Computed band gaps for a set of crystals of space group Fd-3m

We compute the band gaps of 10 crystals of space group Fd-3m with r2SCAN, using Quantum ESPRESSO, and collect the results in the table below. The geometries stem from an earlier relaxation at the PBEsol level. Unlike the other columns, the mean atomic mass is not a calculated result. It follows from the formula alone.

| crystal | band gap (eV) | mean atomic mass (u) |
|---|---|---|
| Y2Mn2O7 | 1.55 | 36.33 |
| Zr3N4 | 0.97 | 47.10 |
| Co3S4 | 0.00 | 43.58 |
| Co3N4 | 0.00 | 33.26 |
| Co3O4 | 0.00 | 34.40 |
| Ti2C | 0.00 | 35.91 |
| RbAlO2 | 4.03 | 36.11 |
| Hf3N4 | 1.01 | 84.50 |
| RbOs2O6 | 0.00 | 62.44 |
| Si3N4 | 3.96 | 20.04 |

The band gap and the mean atomic mass show no clear relation in this table. Averaged over the 3 crystals that contain cobalt, the band gap is 0.00 eV. The other crystals give a mean of 1.65 eV.